For 11 crystals that contain barium, we calculated the volume per atom, density and formation energy with LAK, using VASP, and gathered the results in the table. Unlike the other properties, the mean atomic mass needs no calculation beyond simple arithmetic, since it comes straight from the formula.

```
crystal,volume per atom (Å³),density (g/cm³),mean atomic mass (u),formation energy (eV/atom)
BaMg2Pb (P4/mmm),34.09,4.79,98.28,-0.0462
BaMgGa (P4/nmm),31.71,4.04,77.12,-0.3329
BaPbO3 (I4/mcm),16.33,7.98,78.51,-1.9935
Ba2AgSbO6 (I4/m),15.06,6.62,60.03,-2.0051
BaZnSbF (P4/nmm),25.23,5.65,85.87,-2.0167
BaSnB2O6 (R-3),13.09,4.74,37.37,-2.6958
BaBr2 (fluorite),39.19,4.20,99.05,-2.7070
BaTi2PbO6 (P4/mmm),12.84,6.93,53.63,-3.0503
BaTiO3 (R3m),13.52,5.73,46.64,-3.4545
Ba2YTaO6 (Fm-3m),15.52,6.85,64.05,-3.5530
BaCaHf2O6 (P4/mmm),14.22,7.36,63.04,-3.6738
```

The volume per atom generally follows the mean atomic mass. Crystals with a higher mean atomic mass mostly show a larger volume per atom, even if not all of them do. Not every crystal fits. BaPbO3 has a mean atomic mass of 78.51 u and BaMgGa one of 77.12 u, so the mean atomic mass of BaPbO3 is higher. Yet the volume per atom of BaPbO3 is smaller: 16.33 Å³ against 31.71 Å³. BaMgGa and BaPbO3 have nearly the same mean atomic mass, 77.12 u and 78.51 u, but clearly different volumes per atom: 31.71 Å³ against 16.33 Å³. Averaged over the 7 crystals that contain oxygen, the volume per atom is 14.37 Å³. Averaged over all the others, it is 32.55 Å³.